# A table of mean nearest-neighbour distance and density for crystals that contain niobium

Listed in the table are the mean nearest-neighbour distance and density of 8 crystals that contain niobium, computed with RPBE using the SIESTA 5.4.2 code.

| crystal | structure | mean nearest-neighbour distance (Å) | density (g/cm³) |
|---|---|---|---|
| Ta2Nb2TeC2S | Pmm2 | 2.4062 | 9.897 |
| NbAl5 | P6_322 | 2.8176 | 3.833 |
| ZrTiNbN3 | Imm2 | 2.1962 | 6.815 |
| HfNbSi4 | F222 | 2.6086 | 6.792 |
| NbRh3 | Cu3Au type | 2.7689 | 11.107 |
| NbPO5 | P4/nmm | 1.6139 | 3.693 |
| NbVMo | I4mm | 2.7156 | 8.248 |
| TaNbN2 | Imm2 | 2.2457 | 11.278 |

In this table the mean nearest-neighbour distance and the density show no clear relation to each other. Of all the crystals in the table, NbAl5 has the largest mean nearest-neighbour distance, at 2.8176 Å, and NbPO5 the smallest mean nearest-neighbour distance, at 1.6139 Å.